Crystals of space group P3m1 and their density and volume per atom

We calculated the density and volume per atom of 8 crystals of space group P3m1 with rev-vdW-DF2, using VASP. The results are given in the table. The mean atomic mass follows directly from the formula and was not calculated.

```
crystal      density (g/cm³)  mean atomic mass (u)  volume per atom (Å³)
HfWTe4                   8.8                   145                  27.6
Ti2W2Te7Se               7.8                   120                  25.5
ScGaGe2Te5               5.9                   100                  27.9
Sn4Te7Se                 6.5                   121                  31.0
Pt2Te2SeS                9.6                   126                  21.8
TiCuGe2O5                4.5                    37                  13.9
GaInSe2                  5.2                    86                  27.3
Ge2Sb2Se2S3              5.1                    71                  23.4
```

- Of all entries, Pt2Te2SeS has the highest density (9.6 g/cm³). TiCuGe2O5 has the lowest (4.5 g/cm³).
- The mean atomic mass and the density tend to rise together.
- An exception is HfWTe4. Its mean atomic mass is higher than that of Pt2Te2SeS (145 u against 126 u), but its density is lower: 8.8 g/cm³ against 9.6 g/cm³.
- The atoms of HfWTe4 occupy more space than those of Pt2Te2SeS (27.6 Å³ and 21.8 Å³). This explains why HfWTe4 is the less dense crystal even though its atoms are heavier.